The table lists electronic permittivity, band gap and static permittivity for 8 crystals of space group Pa-3, calculated with PBEsol in VASP 6.6.1. With PBEsol, calculated band gaps tend to be smaller than the measured values.

| crystal | electronic relative permittivity | band gap (eV) | static relative permittivity |
|---|---|---|---|
| CdS2 | 8.0 | 1.107 | 14.4 |
| CdO2 | 4.5 | 1.249 | 9.8 |
| MgSe2 | 7.8 | 1.606 | 11.3 |
| ZnO2 | 4.2 | 2.152 | 10.4 |
| GeN2 | 7.3 | 2.388 | 15.8 |
| MgH2 | 4.8 | 2.449 | 33.3 |
| SiO2 | 4.0 | 4.354 | 14.6 |
| MgF2 | 2.1 | 6.847 | 9.6 |

CdS2 has the smallest band gap in the table, at 1.107 eV. The largest band gap, 6.847 eV, is found for MgF2. Where the band gap is larger, the electronic permittivity is mostly lower. The tendency does not hold in every case. Compare GeN2 and CdO2: the former has the larger band gap (2.388 eV against 1.249 eV), but its electronic permittivity is higher (7.3 against 4.5). Band gap: 2.449 eV (MgH2) against 2.152 eV (ZnO2). Electronic permittivity: 4.8 (MgH2) against 4.2 (ZnO2). Here too the band gap of MgH2 is larger and its electronic permittivity is higher, contrary to the tendency.